### Ionisation energy, band gap, mean nearest-neighbour distance and surface energy of films that contain sulfur

We ran PBEsol calculations in GPAW 26.7.0 for 11 films that contain sulfur. The table shows the resulting ionisation energy, band gap, mean nearest-neighbour distance and surface energy.

| crystal | crystal structure | film | ionisation energy (eV) | band gap (eV) | mean nearest-neighbour distance (Å) | surface energy (J/m²) |
|---|---|---|---|---|---|---|
| SnS(110) | rock salt | 8.1 Å | 4.583 | 0.8 | 2.633 | 0.2 |
| GaCuSeS(11-20) | P3m1 | 3.9 Å | 5.403 | 1.7 | 2.276 | 0.2 |
| ZnS(10-10) | P6_3mc | 4.4 Å | 4.933 | 0.8 | 2.178 | 0.9 |
| Zn2CdSeS2(100) | I-4m2 | 4.0 Å | 5.792 | 2.2 | 2.307 | 0.4 |
| GaInS2(100) | Pmn2_1 | 3.8 Å | 5.687 | 1.1 | 2.413 | 0.2 |
| Sn2PbSe2S(10-10) | P-3m1 | 7.3 Å | 4.915 | 0.4 | 2.735 | 0.4 |
| SiS2(110) | I-42d | 7.6 Å | 6.704 | 2.3 | 2.074 | 0.7 |
| Ge5Te3S2(010) | Cm | 4.0 Å | 5.003 | 1.3 | 2.531 | 0.2 |
| MnCd2S3(010) | Imm2 | 18.1 Å | 5.020 | 0.6 | 2.413 | 0.4 |
| Pb2SeS(100) | Pmn2_1 | 8.6 Å | 4.548 | 1.0 | 2.781 | 0.3 |
| CdS(10-10) | wurtzite | 7.1 Å | 5.920 | 1.6 | 2.446 | 0.4 |

Crystals with a higher ionisation energy mostly have a smaller mean nearest-neighbour distance. The tendency does not hold for CdS(10-10) compared with ZnS(10-10). CdS(10-10) has the higher ionisation energy, 5.920 eV against 4.933 eV. Its mean nearest-neighbour distance of 2.446 Å is still larger than the 2.178 Å of ZnS(10-10).